## Maximum atomic spin moment and maximum gap near the Fermi level computed for a set of point defects in crystals that contain hafnium

We report the maximum atomic spin moment and maximum gap near the Fermi level of 13 point defects in crystals that contain hafnium. All values were computed with HSE06@PBE in GPAW 26.7.0. We used structures relaxed previously with PBE.

```
crystal    crystal structure                                          defect  max. spin moment of an atom (μB)  max. gap near the Fermi level (eV)
HfSnS4                  Imma                       P-doped, cell of 24 atoms                              0.26                                0.89
HfSn3O8                 Pmmm                       P-doped, cell of 24 atoms                              0.27                                1.26
HfGe5N8                   Pm                       C-doped, cell of 28 atoms                              0.25                                2.02
Ba2ZrHfO6             P4/mmm                       P-doped, cell of 30 atoms                              0.25                                2.02
Hf2GeO6                 C222                                         4.17% N                              0.27                                2.28
HfO2                P4_2/nmc  12.5% N, +1% biaxial strain in the (001) plane                              0.27                                2.87
Zr3HfO8                 Pmm2                       N-doped, cell of 24 atoms                              0.23                                3.12
HfGeO4                I4_1/a                      Nb-doped, cell of 24 atoms                              0.73                                3.23
ZrHf3O8                 Pmm2                       N-doped, cell of 24 atoms                              0.23                                3.27
ZrHfO4                 P-4m2                    Zr vacancy, cell of 23 atoms                              0.42                                3.45
MgHfAl2O6               Imm2                      Bi-doped, cell of 40 atoms                              0.22                                3.46
Sr2Hf7O16                R-3                      Nb-doped, cell of 25 atoms                              0.65                                4.25
ZrHfSi2O8              I-4m2                       B-doped, cell of 48 atoms                              0.13                                5.50
```

- In this set, the maximum atomic spin moment does not follow the maximum gap near the Fermi level in any clear way.
- The maximum gap near the Fermi level reaches its maximum of 5.50 eV for B-doped ZrHfSi2O8. Its minimum, 0.89 eV, belongs to P-doped HfSnS4.
- Nb-doped HfGeO4 and N-doped ZrHf3O8 have nearly the same maximum gap near the Fermi level, at 3.23 eV and 3.27 eV. Their maximum atomic spin moments differ clearly, at 0.73 μB and 0.23 μB.